**Films with (001) faces: surface energy, work function and density of states near the Fermi level**

This file covers 8 films with (001) faces. Their surface energy, work function and density of states near the Fermi level are results of calculations with r2SCAN in VASP, not measured values.

```
crystal       crystal structure    film  surface energy (J/m²)  work function (eV)  DOS within 0.2 eV of the Fermi level (states/eV per atom)
ThN(001)              rock salt  15.4 Å                   1.26                 2.3                                                       0.44
CrAl(001)                P4/nmm  11.6 Å                   1.29                 3.4                                                       0.35
HfNi2Si(001)               Pmma  18.1 Å                   2.66                 4.1                                                       0.62
AlMoB(001)                 Cmcm   6.2 Å                   2.94                 4.4                                                       0.66
BaPtGe(001)               P2_13   6.7 Å                   0.92                 2.9                                                       0.52
LuBi(001)             rock salt  12.3 Å                   0.54                 3.9                                                       0.09
Pt(001)                     fcc   9.8 Å                   2.06                 5.7                                                       1.67
Ni2Cu3(001)                C2/m   7.9 Å                   2.56                 4.4                                                       1.00
```

Across the table, the work function mostly rises with the density of states near the Fermi level, though not in every case. The tendency does not hold for ThN(001) and LuBi(001). Although the density of states near the Fermi level of ThN(001) is higher (0.44 states/eV per atom compared with 0.09 states/eV per atom), its work function, 2.3 eV, is smaller than that of LuBi(001), 3.9 eV. Within the table, the density of states near the Fermi level is highest for Pt(001), at 1.67 states/eV per atom, and lowest for LuBi(001), at 0.09 states/eV per atom.